Data on crystals that contain fluorine: density and minimum direct gap

For each of 11 crystals that contain fluorine, the table gives the density and minimum direct gap as calculated with r2SCAN+D3(BJ)-ATM in the unnamed code.

| crystal | structure | density (g/cm³) | minimum direct gap (eV) |
|---|---|---|---|
| Au2BrF | I4_1md | 9.2 | 1.149 |
| InOF | Fddd | 6.6 | 2.175 |
| InAuF4 | Cmmm | 6.4 | 0.308 |
| ScAuF4 | Cmmm | 5.4 | 1.369 |
| BaZnF4 | Cmc2_1 | 5.3 | 5.451 |
| CaBiS2F | P4/nmm | 5.2 | 0.999 |
| RbSbF6 | R-3 | 4.2 | 6.318 |
| Li2TiF6 | P4_2/mnm | 3.1 | 5.109 |
| NaF | rock salt | 2.9 | 7.366 |
| KCaCO3F | P-6m2 | 2.7 | 5.003 |
| KF | rock salt | 2.6 | 6.989 |

At 7.366 eV, the minimum direct gap of NaF is the largest in the table. The minimum direct gap of InAuF4, at 0.308 eV, is the smallest. The densities and minimum direct gaps broadly run in opposite directions: crystals with a higher density mostly show a smaller minimum direct gap.

InOF is an exception: its density is higher than that of CaBiS2F (6.6 g/cm³ against 5.2 g/cm³), yet its minimum direct gap is larger (2.175 eV against 0.999 eV). Averaged over the 3 crystals that contain gold, the minimum direct gap is 0.942 eV. For the others the mean is 4.926 eV. A nearly identical density need not mean a similar minimum direct gap, as BaZnF4 (5.3 g/cm³, 5.451 eV) and CaBiS2F (5.2 g/cm³, 0.999 eV) show.